Calculated band gaps of crystals of four elements

Calculations with PBE in GPAW 26.7.0 with local orbitals yield the band gaps of 10 crystals of four elements, which the table collects. The structures entering these calculations are those obtained earlier by relaxation with r2SCAN. Mean atomic masses are given by the formula of each crystal and are not calculated results.

| crystal | structure | mean atomic mass (u) | band gap (eV) |
|---|---|---|---|
| GeSb2Te2Se2 | I-4m2 | 104.18 | 0.00 |
| ScZr5VTe2 | Amm2 | 89.69 | 0.00 |
| Ga2InSbAs2 | I-4m2 | 87.64 | 0.00 |
| Zn3Cd3SeS5 | P3m1 | 64.39 | 1.22 |
| Mg3Cd3SeS5 | P3m1 | 54.12 | 1.61 |
| ScAlTl2F8 | I4/mmm | 52.72 | 4.32 |
| Rb2LiVS4 | Fddd | 44.63 | 1.59 |
| SiGe2SnO8 | C2 | 35.00 | 2.98 |
| TiSiSnO6 | P1 | 32.30 | 3.37 |
| YScSi2O7 | C2 | 27.46 | 4.56 |

As a tendency, the band gap is smaller in those crystals whose mean atomic mass is higher. Compare ScAlTl2F8 and SiGe2SnO8: the first has the higher mean atomic mass, 52.72 u against 35.00 u, but its band gap is larger, 4.32 eV against 2.98 eV. Taking the 3 crystals that contain silicon as a group, their mean band gap is 3.64 eV, against 1.25 eV for all others.